## Maximum gap near the Fermi level and outward shift of the neighbours of point defects in crystals that contain niobium

For each of 12 point defects in crystals that contain niobium, the table gives the maximum gap near the Fermi level and outward shift of the neighbours as calculated with PBE in VASP 6.6.1.

```
crystal        crystal structure                                                                                      defect  max. gap near the Fermi level (eV)  mean outward shift of neighbours (Å)
Lu2TaNbSi4O16              P-4m2                                                   O vacancy (site 1 of 4), cell of 23 atoms                               1.122                                −0.222
SrZrNb2O8                     C2                                                   O vacancy (site 3 of 4), cell of 23 atoms                               2.397                                −0.166
TaNbO5                      Pmm2                                                   O vacancy (site 2 of 7), cell of 27 atoms                               2.320                                 0.089
NbVO5                         Cm                                          O vacancy (next to 2 Nb and 1 V), cell of 27 atoms                               1.666                                −0.006
NbAlO4                      Cmmm  O vacancy (next to 1 Al and 2 Nb), +2% biaxial strain in the (001) plane, cell of 23 atoms                               1.218                                 0.329
Rb3NbO8                    I-42m                                                  Rb vacancy (8-fold site), cell of 23 atoms                               2.639                                 0.056
Li2TaNbO6                   Amm2                                   O vacancy (next to 1 Li, 1 Nb and 1 Ta), cell of 29 atoms                               2.370                                 0.103
TaNbV2O10                     Pm                                                   V vacancy (4-fold site), cell of 27 atoms                               1.355                                 0.292
TaNbAs2O10                    Pm                                                  O vacancy (site 1 of 10), cell of 27 atoms                               2.136                                 0.223
TaNbP2O10                   P4mm                                                          Ta-on-P antisite, cell of 28 atoms                               3.207                                 0.288
NbAlPb2O6                 P4/mmm                                         O vacancy (next to 1 Al and 1 Nb), cell of 29 atoms                               1.197                                 0.102
Y2TaNbO8                      C2                                                   O vacancy (site 2 of 4), cell of 23 atoms                               2.453                                 0.009
```

In this table the outward shift of the neighbours and the maximum gap near the Fermi level show no clear relation. Values of maximum gap near the Fermi level range from 1.122 eV for the O vacancy in Lu2TaNbSi4O16 to 3.207 eV for the Ta-on-P antisite in TaNbP2O10.